Surface energy and work function across films that contain nickel

Below are surface energy and work function of 11 films that contain nickel, calculated with LDA using GPAW.

| crystal | crystal structure | film | surface energy (J/m²) | work function (eV) |
|---|---|---|---|---|
| Mg2Ni(101) | I4/mcm | 7.9 Å | 1.223 | 3.9 |
| MnAl2Ni(110) | P4/mmm | 5.9 Å | 2.174 | 4.9 |
| CoNiSi4(001) | C2/m | 19.2 Å | 2.139 | 5.3 |
| NiIr2Si6(100) | Immm | 7.8 Å | 1.672 | 5.1 |
| NiPdSi2(010) | Pmn2_1 | 5.3 Å | 2.064 | 5.1 |
| MnZn2Ni(110) | P4/mmm | 7.4 Å | 2.082 | 4.7 |
| ZnGaNiBi(11-20) | P3m1 | 4.1 Å | 0.883 | 4.5 |
| InNi(10-10) | P6/mmm | 10.4 Å | 1.685 | 4.6 |
| AlCoNiAs(010) | Pmc2_1 | 17.1 Å | 2.432 | 4.8 |
| NiPtSi2(100) | Pmn2_1 | 7.0 Å | 1.964 | 5.1 |
| NiSe(10-10) | NiAs type | 9.4 Å | 0.758 | 5.3 |

In this set, the work function shows no clear trend with the surface energy. For the 4 entries that contain silicon, the work function averages 5.1 eV. The remaining ones average 4.7 eV.